Band gap and effective electron mass of crystals that contain selenium

The following table gives calculated values for the band gap and effective electron mass of 6 crystals that contain selenium. All values come from PBE calculations performed in FLEUR. All calculations start from geometries that had been relaxed with PBE+D3(BJ).

| crystal | structure | band gap (eV) | electron mass (mₑ) |
|---|---|---|---|
| Ga4TeSe3 | P3m1 | 0.45 | 0.09 |
| ZrHf3Se2S6 | Pm | 0.56 | 0.47 |
| GaIn2Se3 | C2/m | 0.80 | 0.19 |
| WSeS | P6_3mc | 0.81 | 0.47 |
| WSe2 | P6_3/mmc | 0.87 | 0.45 |
| Al2SeS | P-6m2 | 1.20 | 0.50 |

A larger band gap is usually accompanied by a larger effective electron mass in this table. Not every crystal fits. WSe2 has a larger band gap than ZrHf3Se2S6 (0.87 eV against 0.56 eV), but a smaller effective electron mass (0.45 mₑ against 0.47 mₑ). GaIn2Se3 and WSeS have nearly the same band gap, 0.80 eV and 0.81 eV, yet their effective electron masses differ clearly, at 0.19 mₑ and 0.47 mₑ. At the upper end of the range of effective electron masses stands Al2SeS with 0.50 mₑ, and at the lower end Ga4TeSe3 with 0.09 mₑ. Averaged over the 3 crystals that contain sulfur, the effective electron mass is 0.48 mₑ. For the remaining crystals the average is 0.24 mₑ. With PBE, band gaps typically come out smaller than measured.